# Table of shear modulus and density, crystals of space group Cm that contain selenium

Calculations with PET-MAD-S 1.6+D3(BJ) in UPET 0.3.1 gave shear modulus and density for 13 crystals of space group Cm that contain selenium. The results are listed below.

| crystal | shear modulus (GPa) | density (g/cm³) |
|---|---|---|
| GeSnBi4Se8 | 19 | 7.1 |
| Mo5Te2Se8 | 30 | 7.0 |
| Bi2Sb2Te5Se | 16 | 6.9 |
| Hf2SeS3 | 24 | 6.4 |
| ZrHf2Se4S2 | 21 | 6.3 |
| Sb4TeSe3S2 | 14 | 5.6 |
| ZrSn3Se7S | 19 | 5.6 |
| In3SbSe4S2 | 11 | 5.6 |
| GaIn5Se6 | 16 | 5.4 |
| In4TeSe2S | 15 | 5.4 |
| Cd6TeSe2S3 | 14 | 5.3 |
| Ga6Te4SeS | 13 | 5.0 |
| Mg5PbSe3S3 | 11 | 3.6 |

The density is highest for GeSnBi4Se8 (7.1 g/cm³) and lowest for Mg5PbSe3S3 (3.6 g/cm³). A higher density mostly goes with a higher shear modulus.

In3SbSe4S2 and Cd6TeSe2S3 break the trend. The density is higher for In3SbSe4S2 (5.6 g/cm³) than for Cd6TeSe2S3 (5.3 g/cm³). The shear modulus is lower for In3SbSe4S2 (11 GPa) than for Cd6TeSe2S3 (14 GPa). The crystals that contain sulfur number 9. Their density is 5.4 g/cm³ on average, against 6.6 g/cm³ for the others. Mo5Te2Se8 and Bi2Sb2Te5Se almost match in density (7.0 g/cm³, 6.9 g/cm³). In shear modulus they differ clearly (30 GPa, 16 GPa).